# Computed values of mean nearest-neighbour distance, formation energy and density for crystals that contain niobium

VASP 6.6.1 calculations with PBEsol provided the mean nearest-neighbour distance, formation energy and density of the 9 crystals that contain niobium in the table.

```
crystal      structure  mean nearest-neighbour distance (Å)  formation energy (eV/atom)  density (g/cm³)
Ti2NbVPdSi3       Pmmm                                2.575                      -0.537              6.3
TaNbV2Ni12        Fmm2                                2.453                      -0.299              9.9
ZrNb2N3          P-3m1                                2.208                      -1.467              8.1
Nb6WC2O5          P3m1                                2.201                      -1.241              8.5
HfNb2Pb3O9        Cmmm                                2.182                      -2.271              9.3
Nb6CN2            P312                                2.152                      -0.950              8.3
Li2Nb2S3O3          R3                                2.113                      -1.681              3.9
CsNb2InO7       P4/mmm                                2.091                      -2.209              5.5
TiNb3O8          P-43m                                1.965                      -2.671              6.2
```

The formation energy is highest for TaNbV2Ni12, at -0.299 eV/atom, and lowest for TiNb3O8, at -2.671 eV/atom. The table shows a tendency for the mean nearest-neighbour distance to rise with the formation energy.

Nb6CN2 and ZrNb2N3 are one exception. Nb6CN2 has the higher formation energy of the two, -0.950 eV/atom compared with -1.467 eV/atom, while its mean nearest-neighbour distance, 2.152 Å, is smaller than that of ZrNb2N3, 2.208 Å. The tendency is also not followed by Li2Nb2S3O3 relative to HfNb2Pb3O9: with a higher formation energy (-1.681 eV/atom as opposed to -2.271 eV/atom), Li2Nb2S3O3 has a smaller mean nearest-neighbour distance (2.113 Å as opposed to 2.182 Å). Among the crystals, the 5 that contain oxygen average -2.015 eV/atom in formation energy, against -0.813 eV/atom for the remainder.